Using MACE-MPA-0+D3(BJ) as implemented in MACE 0.3.16, the density and Debye temperature were calculated for 7 crystals of space group C2 that contain selenium. The results are shown below. The mean atomic mass is not a result of the calculations. It follows directly from the chemical formula.

| crystal | mean atomic mass (u) | density (g/cm³) | elastic Debye temperature (K) |
|---|---|---|---|
| Hg3SeS2 | 124 | 8.300 | 145.09 |
| La4SeSO12 | 48 | 5.658 | 370.85 |
| AlGaCu2Te2Se2 | 80 | 5.457 | 234.51 |
| In2CdSe2S2 | 81 | 4.947 | 198.59 |
| AlGaP2Se8 | 66 | 4.305 | 198.40 |
| Al2Ag2SeS3 | 56 | 4.254 | 217.24 |
| Na2Al2SeS3 | 34 | 2.534 | 243.35 |

If we order the crystals by mean atomic mass, the Debye temperature mostly falls along the list. Not every pair follows this. Although La4SeSO12 has a higher mean atomic mass than Na2Al2SeS3 (48 u against 34 u), its Debye temperature is higher (370.85 K against 243.35 K). Of the crystals in the table, La4SeSO12 has the highest Debye temperature, 370.85 K, and Hg3SeS2 the lowest, 145.09 K.